**Transverse speed of sound and shear modulus of crystals of space group Pc**

The table lists 19 crystals of space group Pc with their transverse speed of sound and shear modulus. All values were calculated with MACE-MPA-0 in MACE.

| crystal | transverse speed of sound (km/s) | shear modulus (GPa) |
|---|---|---|
| Zn2SiGeSb4 | 1.883 | 18.3 |
| HfTiSe4 | 1.915 | 25.2 |
| Ga2Cu2Te3S | 2.024 | 22.3 |
| PdPtSiGe | 2.187 | 50.6 |
| Si6GeSn4C | 2.236 | 22.4 |
| Zn2SiGeAs4 | 2.486 | 29.6 |
| Li2MgSnS4 | 2.542 | 16.8 |
| BeAg2SiO4 | 2.618 | 38.8 |
| Si3Ge3Sn2 | 2.644 | 31.2 |
| YTaSiGe | 2.934 | 71.3 |
| MnFeCoNi2 | 3.199 | 85.6 |
| ScIn3O6 | 3.279 | 69.3 |
| Zn2SiGeP4 | 3.300 | 39.9 |
| ZrHf3Si4 | 3.418 | 104.4 |
| Fe2GeSeS2 | 3.762 | 88.0 |
| Sc3InO6 | 4.011 | 77.8 |
| NaLiAl2O4 | 4.255 | 46.9 |
| Zn2SiGeN4 | 4.362 | 100.8 |
| Na2BeSiO4 | 4.422 | 53.7 |

The table shows a trend. When the transverse speed of sound is higher, the shear modulus is mostly higher too. MnFeCoNi2 and NaLiAl2O4 are a counterexample. With 4.255 km/s against 3.199 km/s, NaLiAl2O4 has the higher transverse speed of sound. But its shear modulus is lower: 46.9 GPa, against 85.6 GPa for MnFeCoNi2. These calculations do not show whether all of these crystals can be made. Some of them exist only on paper.